We calculated the lattice parameter a and shear modulus of 13 crystals with the wurtzite structure with LDA in CP2K 2026.2 and give the results in the table. The mean atomic mass is read off the formula, so it does not depend on the calculations.

| crystal | a (Å) | shear modulus (GPa) | mean atomic mass (u) |
|---|---|---|---|
| BN | 2.525 | 405.3 | 12.4 |
| SiC | 3.049 | 198.3 | 20.0 |
| GeC | 3.175 | 171.0 | 42.3 |
| AlN | 3.080 | 128.0 | 20.5 |
| ZnO | 3.202 | 40.3 | 40.7 |
| GeSn | 4.241 | 37.3 | 95.7 |
| GaSb | 4.267 | 34.1 | 95.7 |
| AlSb | 4.300 | 31.4 | 74.4 |
| CuO | 3.053 | 21.9 | 39.8 |
| InSb | 4.556 | 21.8 | 118.3 |
| CdO | 3.602 | 15.0 | 64.2 |
| CdTe | 4.553 | 14.8 | 120.0 |
| HgSe | 4.298 | 14.6 | 139.8 |

The shear modulus is highest for BN (405.3 GPa) and lowest for HgSe (14.6 GPa). Sorting by mean atomic mass roughly sorts by shear modulus as well, but in the opposite direction. One case against the tendency: GeSn has a mean atomic mass of 95.7 u and CuO one of 39.8 u, but the shear modulus of GeSn (37.3 GPa) is higher than that of CuO (21.9 GPa). GaSb and CdO likewise do not follow the pattern. GaSb has a higher mean atomic mass than CdO (95.7 u and 64.2 u), while its shear modulus is higher, at 34.1 GPa for GaSb and 15.0 GPa for CdO. Down the group, the shear modulus goes up at some steps and down at others: AlSb 31.4 GPa, GaSb 34.1 GPa, InSb 21.8 GPa.